The following band gap and mean nearest-neighbour distance of 11 crystals of space group Amm2 were calculated with GPAW at the r2SCAN level.

```
crystal      band gap (eV)  mean nearest-neighbour distance (Å)
BaZr2PbO6              4.0                               2.1609
CaHf2PbO6              3.7                               2.1271
Sc2TaNbN4O2            1.7                               1.9430
GaAl3As4               1.6                               2.4591
Zn4TeS3                1.2                               2.3685
SiGe                   0.6                               2.3861
TaWMo2P4               0.0                               2.4624
ZrHf3Si8               0.0                               2.5612
Y2Mg3Cd5               0.0                               2.8461
BaLaAuSi3              0.0                               2.7087
Cu8SbAs3               0.0                               2.4940
```

Where the band gap is larger, the mean nearest-neighbour distance is mostly smaller. The tendency does not hold for BaZr2PbO6 and Sc2TaNbN4O2. With a larger band gap (4.0 eV against 1.7 eV), BaZr2PbO6 still has a larger mean nearest-neighbour distance (2.1609 Å against 1.9430 Å). Y2Mg3Cd5 has the largest mean nearest-neighbour distance in the table (2.8461 Å), and Sc2TaNbN4O2 has the smallest mean nearest-neighbour distance (1.9430 Å). Whether all of these crystals can be made is beyond what such calculations show. A few exist only as computed structures.